The table below lists band gaps for 10 crystals that contain silicon, calculated with r2SCAN+rVV10 in the unnamed plane-wave code. The average atomic mass column is taken from the chemical formula, not computed.

| crystal | band gap (eV) | mean atomic mass (u) |
|---|---|---|
| SiO2 (I-42d) | 6.57 | 20 |
| SiO2 (Ama2) | 6.36 | 20 |
| SiO2 (P4_12_12) | 6.35 | 20 |
| SiO2 (C222_1) | 6.28 | 20 |
| SiO2 (P6_322) | 6.05 | 20 |
| ZnSiN2 (Pna2_1) | 3.89 | 30 |
| Si3Ru2 (Pbcn) | 0.66 | 57 |
| Fe11Si5 (Pm-3m) | 0.00 | 47 |
| Si3Mo5 (I4/mcm) | 0.00 | 71 |
| HfSi (Pnma) | 0.00 | 103 |

The 5 crystals that contain oxygen have a mean band gap of 6.32 eV, the rest a mean of 0.91 eV. Band gap and mean atomic mass run against each other here: a larger band gap mostly comes with a lower mean atomic mass. Si3Ru2 and Fe11Si5 do not fit the tendency. The band gap of Si3Ru2 is larger (0.66 eV against 0.00 eV), while its mean atomic mass is higher (57 u against 47 u).